### The energy of the first bright exciton and exciton binding energy of crystals that contain oxygen

None of the numbers in this table were measured. They are the energy of the first bright exciton and exciton binding energy of 9 crystals that contain oxygen, computed with G0W0+BSE in VASP. The atomic positions and cell shapes come from an earlier relaxation with PBEsol, a different method from the one used for the values themselves. Unlike the other columns, the mean atomic mass requires no calculation of the crystal. The formula alone fixes it.

| crystal | structure | first bright exciton (eV) | mean atomic mass (u) | binding energy of the lowest direct exciton (eV) |
|---|---|---|---|---|
| MgO | rock salt | 7.106 | 20.15 | 0.60 |
| Li3Al2GaO6 | C2/m | 7.352 | 20.04 | 0.61 |
| Zr2HfTiO8 | C222 | 4.317 | 44.73 | 0.62 |
| Ca2MgO3 | Immm | 6.096 | 25.41 | 0.65 |
| LiAlO2 | R-3m | 8.601 | 16.48 | 0.67 |
| ZrW2O8 | C2/m | 4.305 | 53.35 | 0.78 |
| ZrMo2O8 | C2/m | 3.875 | 37.37 | 0.86 |
| Na2InH4ClO4 | P4/nmm | 5.120 | 22.02 | 1.38 |
| Na2ScH4ClO4 | P4/nmm | 6.005 | 16.20 | 1.58 |

Of all the crystals in the table, LiAlO2 has the highest energy of the first bright exciton, at 8.601 eV, and ZrMo2O8 has the lowest, at 3.875 eV. There is a general tendency in the table for a higher mean atomic mass to go along with a lower energy of the first bright exciton. One exception is MgO. Its mean atomic mass of 20.15 u is higher than the 16.20 u of Na2ScH4ClO4, but its energy of the first bright exciton, at 7.106 eV, is higher than that of Na2ScH4ClO4, at 6.005 eV. On average, the energy of the first bright exciton is 4.166 eV for the 3 crystals that contain zirconium and 6.713 eV for the remaining ones. A calculation of this sort does not reveal whether all of these crystals can be synthesised. Several may exist only on paper.